For 11 crystals that contain tellurium, the density and volume per atom given below were obtained from PBE calculations carried out in GPAW. The mean atomic mass listed in the table is obtained from the formula and does not depend on the calculations.

```
crystal       structure  mean atomic mass (u)  density (g/cm³)  volume per atom (Å³)
Hf2TeS3            Ima2                  96.8             6.34                 25.34
Zn4TeS3           P-43m                  60.7             4.52                 22.31
GeAs2Te3S          Imm2                  91.0             5.48                 27.60
GeSnTe2            Imma                 111.6             6.21                 29.87
Pt2RhTe6           C2/m                 139.9             9.16                 25.36
Cd2TeS             P3m1                  96.1             5.20                 30.67
Ba2Ti2Te3Se3      P-6m2                  99.0             5.54                 29.68
BaCuSnTe4           I-4                 118.6             5.84                 33.74
AuBiTe2            P3m1                 165.3             7.32                 37.47
BaMgCdTeO6        F-43m                  49.8             6.34                 13.03
CdPbTe2            R-3m                 143.7             7.53                 31.68
```

The density ranges from 4.52 g/cm³ for Zn4TeS3 to 9.16 g/cm³ for Pt2RhTe6. A higher density is, for most entries, accompanied by a higher mean atomic mass.

BaMgCdTeO6 and Ba2Ti2Te3Se3 run counter to this tendency. With 6.34 g/cm³, BaMgCdTeO6 has a higher density than Ba2Ti2Te3Se3 with 5.54 g/cm³, but a lower mean atomic mass: 49.8 u compared with 99.0 u. Compared with BaMgCdTeO6, Ba2Ti2Te3Se3 has heavier atoms and yet a lower density. Its atoms take up more room (29.68 Å³ against 13.03 Å³ per atom), and because density equals mean atomic mass over volume per atom, this fully accounts for the result. The 4 crystals that contain sulfur have a mean density of 5.38 g/cm³, compared with 6.85 g/cm³ for the others. These calculations say nothing about whether all of the crystals can be made, and some exist only on paper.